## Crystals of space group P-3m1 that contain rhodium: density of states near the Fermi level and mean nearest-neighbour distance

Listed below are 12 crystals of space group P-3m1 that contain rhodium. Their density of states near the Fermi level and mean nearest-neighbour distance were calculated in VASP with PBEsol. Mean atomic mass comes from the formula alone.

| crystal | mean atomic mass (u) | DOS within 0.2 eV of the Fermi level (states/eV per atom) | mean nearest-neighbour distance (Å) |
|---|---|---|---|
| Rh3Si2 | 73 | 0.24 | 2.40 |
| NiRh2Ge3 | 80 | 0.53 | 2.57 |
| Al3Ni2Rh | 50 | 0.55 | 2.50 |
| Al3NiRh2 | 58 | 0.61 | 2.53 |
| In3Rh2 | 110 | 0.64 | 2.71 |
| Cu2Rh | 77 | 0.82 | 2.54 |
| InFe2Rh3 | 89 | 1.04 | 2.58 |
| Ti3NiRh2 | 68 | 1.21 | 2.61 |
| Rh3Mo2 | 100 | 1.31 | 2.67 |
| PdRh5 | 103 | 1.41 | 2.66 |
| RhIr | 148 | 1.42 | 2.68 |
| NiRh2 | 88 | 1.63 | 2.55 |

On the whole, the higher the mean atomic mass, the larger the mean nearest-neighbour distance. An exception is NiRh2: its mean atomic mass is higher than that of Ti3NiRh2 (88 u against 68 u), yet its mean nearest-neighbour distance is smaller (2.55 Å against 2.61 Å).